Densities calculated for crystals that contain germanium

The values in the table were obtained from PBE calculations in VASP and cover the densities of 13 crystals that contain germanium. The mean atomic mass was taken from the chemical formula and was not calculated.

```
crystal     structure  density (g/cm³)  mean atomic mass (u)
GeN             Fd-3m             5.82                 43.32
GeBr        CsCl type             5.37                 76.27
PdGe2     cubic Laves             7.72                 83.89
GeAs5          P4/mmm             5.36                 74.54
Ca3GeN          Pm-3m             3.06                 41.37
Si3Ge            Cmmm             4.05                 39.22
BeGeSb2         P-4m2             5.10                 81.29
GeSb2Te4           Cm             6.07                118.08
GeSn2O3          Pmmn             5.89                 59.67
Si2Ge3           Pmmm             4.60                 54.81
Sc2GeTe5         Cmmm             5.00                100.07
SiGe7          P6_3mc             4.76                 67.06
Li5GeF         P4/mmm             1.79                 18.05
```

A higher mean atomic mass tended to go with a higher density in this set. The tendency did not hold for Sc2GeTe5 and GeSn2O3. Although the mean atomic mass of Sc2GeTe5 was higher (100.07 u, compared with 59.67 u), its density came out lower (5.00 g/cm³, compared with 5.89 g/cm³). Although the atoms of Sc2GeTe5 were heavier, it was the less dense of the two because they took up more room, with a volume per atom of 33.26 Å³ against 16.82 Å³ for GeSn2O3. A further deviation appeared when BeGeSb2 was compared with GeN. The density of BeGeSb2 came out lower (5.10 g/cm³ against 5.82 g/cm³), although BeGeSb2 had the higher mean atomic mass (81.29 u against 43.32 u). The lower density of BeGeSb2 came from its larger volume per atom. This was 26.45 Å³, compared with 12.37 Å³ for GeN, and it outweighed the heavier atoms of BeGeSb2. PdGe2 gave the highest density of all the crystals listed (7.72 g/cm³), and Li5GeF gave the lowest density (1.79 g/cm³).